For 7 films with (11-20) faces, the mean nearest-neighbour distance and surface energy were calculated with PBEsol. The calculations were run in VASP, and the results are collected in the table.

| crystal | crystal structure | film | mean nearest-neighbour distance (Å) | surface energy (J/m²) |
|---|---|---|---|---|
| NbVN2(11-20) | P-6m2 | 7.2 Å | 1.999 | 2.8 |
| CdSnTe2(11-20) | R-3m | 8.7 Å | 2.855 | 0.3 |
| TiTaC2(11-20) | R-3m | 4.6 Å | 2.129 | 4.0 |
| Al5SbAs4(11-20) | R3m | 6.1 Å | 2.470 | 0.8 |
| ZnSnBi2(11-20) | R3m | 9.2 Å | 2.770 | 0.4 |
| NbN(11-20) | WC type | 7.3 Å | 2.130 | 3.2 |
| LaYO3(11-20) | P3m1 | 5.7 Å | 2.198 | 1.3 |

The highest surface energy in the table is found for TiTaC2(11-20) (4.0 J/m²), the lowest for CdSnTe2(11-20) (0.3 J/m²). Crystals with a larger mean nearest-neighbour distance tend to have a lower surface energy. An exception is found for TiTaC2(11-20) and NbVN2(11-20): the mean nearest-neighbour distance of TiTaC2(11-20) is larger (2.129 Å against 1.999 Å), yet its surface energy is higher (4.0 J/m² against 2.8 J/m²).